For 10 crystals that contain titanium, the refractive index, effective hole mass and Poisson's ratio given here were obtained from calculations with PBEsol, performed in VASP 6.6.1.

<table>
<tr><th>crystal</th><th>long-wavelength refractive index</th><th>hole mass (mₑ)</th><th>Poisson's ratio</th></tr>
<tr><td>HfTiPb2O6 (P4mm)</td><td>2.6</td><td>0.5</td><td>0.33</td></tr>
<tr><td>TiIrSb (half-Heusler)</td><td>4.2</td><td>0.6</td><td>0.33</td></tr>
<tr><td>TiPtGe (half-Heusler)</td><td>4.4</td><td>0.6</td><td>0.33</td></tr>
<tr><td>TiZnN2 (I-42d)</td><td>2.9</td><td>0.9</td><td>0.35</td></tr>
<tr><td>Mg2TiGeO6 (C2/m)</td><td>2.2</td><td>1.0</td><td>0.30</td></tr>
<tr><td>TiAg4S4 (I-42m)</td><td>2.9</td><td>1.2</td><td>0.39</td></tr>
<tr><td>TiCoP (half-Heusler)</td><td>4.3</td><td>1.4</td><td>0.27</td></tr>
<tr><td>MgTiZnSnO6 (R3)</td><td>2.2</td><td>1.5</td><td>0.33</td></tr>
<tr><td>HfTiCd2O6 (R3)</td><td>2.4</td><td>1.9</td><td>0.32</td></tr>
<tr><td>ZrHfTiGeO8 (I-4)</td><td>2.3</td><td>2.0</td><td>0.40</td></tr>
</table>

Among the crystals in the table, ZrHfTiGeO8 has the highest Poisson's ratio, at 0.40, and TiCoP has the lowest Poisson's ratio, at 0.27. No evident connection between the effective hole mass and the Poisson's ratio can be discerned in these data.